This entry holds the density and volume per atom of 7 crystals that contain germanium, as calculated with r2SCAN in GPAW. The mean atomic mass needs no calculation, since it follows from the formula of each crystal.

| crystal | structure | density (g/cm³) | volume per atom (Å³) | mean atomic mass (u) |
|---|---|---|---|---|
| Si6Ge3Sn2C | Cm | 4.18 | 21.07 | 53 |
| SrGeTeS6 | P-31c | 3.56 | 24.87 | 53 |
| Si5Ge7 | P3m1 | 4.14 | 21.68 | 54 |
| SiGe3 | Cm | 4.42 | 23.12 | 61 |
| Ge5Se3S2 | C2/m | 5.26 | 20.99 | 66 |
| Ge2SnSe3 | P4/mmm | 5.81 | 23.86 | 83 |
| Ge3Sn | Cc | 5.93 | 23.57 | 84 |

Volume per atom and mean atomic mass do not appear to be connected in any clear way here. Si6Ge3Sn2C and Ge5Se3S2 have nearly the same volume per atom (21.07 Å³ and 20.99 Å³), but their mean atomic masses differ clearly, 53 u against 66 u. The largest volume per atom in the table belongs to SrGeTeS6 (24.87 Å³), the smallest to Ge5Se3S2 (20.99 Å³).